For 10 crystals that contain scandium we calculated the band gaps with revTPSS in VASP 6.6.1, and the results are gathered in the table below. The geometries were taken from an earlier relaxation with PBEsol. While the other values are calculated, the mean atomic mass is read off from the composition given by the formula.

| crystal | structure | band gap (eV) | mean atomic mass (u) |
|---|---|---|---|
| ScAlN2 | P-3m1 | 0.28 | 25.0 |
| YSc3AlInN6 | Pmm2 | 0.81 | 37.5 |
| Na3ScIn2S6 | C2/m | 2.02 | 44.7 |
| LaScInN3 | Imm2 | 0.25 | 56.8 |
| LuScInN3 | Imm2 | 1.11 | 62.8 |
| YSc3Ag4 | Im-3m | 0.00 | 81.9 |
| Sc2GeTe2Se2 | Imm2 | 0.33 | 82.2 |
| ScAg2 | I4/mmm | 0.00 | 86.9 |
| ScNbSn4 | I422 | 0.00 | 102.1 |
| ScPt | CsCl type | 0.00 | 120.0 |

Averaged over the 4 crystals that contain indium, the band gap is 1.05 eV, compared with 0.10 eV for the rest. On the whole, the mean atomic mass runs against the band gap: where the band gap is larger, the mean atomic mass tends to be lower. One exception to this is LuScInN3, which has a larger band gap than ScAlN2 (1.11 eV against 0.28 eV), yet its mean atomic mass of 62.8 u is higher than the 25.0 u of ScAlN2.